A table of minimum direct gaps for crystals that contain zirconium

We begin with a table of 11 crystals that contain zirconium and their minimum direct gaps. The values come from calculations with PBEsol+U, carried out in SIESTA. These calculations start from structures that had been relaxed with PBE, not with the method used for the values themselves. The column with the mean atomic mass is not calculated. Its values follow from the formula of each crystal.

```
crystal	structure	mean atomic mass (u)	minimum direct gap (eV)
ZrHfSiO6	P3m1	43.8	2.3
Mg2ZrSiO6	R3	26.4	4.6
NaLaZr2O6	P4/mmm	44.0	3.2
ZrTiPb2O6	I4mm	64.9	2.8
KLaZr2O6	Fm-3m	45.6	2.5
Sr3ZrTi2O9	P4/mmm	39.6	2.4
Sr2ZrTiO6	Fm-3m	41.0	2.5
ZrTi2Pb3O9	P4mm	63.5	2.8
ZrO2	Pca2_1	41.1	3.9
KZr2BiO6	C2/m	52.7	3.1
Sr2ZrTiO6	I4/m	41.0	2.8
```

The minimum direct gap of Mg2ZrSiO6, 4.6 eV, is the largest in the table, while that of ZrHfSiO6, 2.3 eV, is the smallest. Knowing the minimum direct gap of a crystal here tells us little about its mean atomic mass.